### Crystals that contain hydrogen: shear modulus, mean nearest-neighbour distance and elastic constant C33

Here we have 12 crystals that contain hydrogen, and for each one the table lists the shear modulus, mean nearest-neighbour distance and elastic constant C33, which we calculated with SevenNet-l3i5+D3(BJ) in SevenNet.

```
crystal      structure  shear modulus (GPa)  mean nearest-neighbour distance (Å)  C33 (GPa)
HO            P4_12_12                12.35                               1.0071        8.0
RbGaH8N4          P4/n                 9.25                               1.2237       25.8
RbInH8N4          P4/n                 8.63                               1.2400       28.8
HS            P4_12_12                 7.28                               1.3648       19.5
Na2InH4O4F      P4/nmm                11.95                               1.3665       30.0
Na2InH4BrO4     P4/nmm                12.68                               1.4258       45.2
Na2InH4IO4      P4/nmm                12.60                               1.4455       46.3
KCdHCO3          P-6m2                15.10                               1.6645      102.8
BaGaBH2O3       P6_3/m                23.84                               1.6675       97.3
CeCuSiH          P-3m1                44.69                               2.1150      119.9
CeCuGeH          P-3m1                42.98                               2.1324      118.8
CeCuSnH          P-3m1                31.81                               2.1738       81.7
```

Among these crystals, CeCuSnH has the largest mean nearest-neighbour distance, 2.1738 Å, while HO has the smallest, 1.0071 Å. If you sort by elastic constant C33, you'll see that the mean nearest-neighbour distance mostly goes up along with it, so a higher elastic constant C33 tends to come with a larger mean nearest-neighbour distance. Not every crystal fits, though. KCdHCO3 has an elastic constant C33 of 102.8 GPa against 81.7 GPa for CeCuSnH, but its mean nearest-neighbour distance, at 1.6645 Å, is smaller than the 2.1738 Å of CeCuSnH. In the series CeCuSiH 2.1150 Å, CeCuGeH 2.1324 Å, CeCuSnH 2.1738 Å, one element is swapped for the next one down its group, and the mean nearest-neighbour distance increases at each step.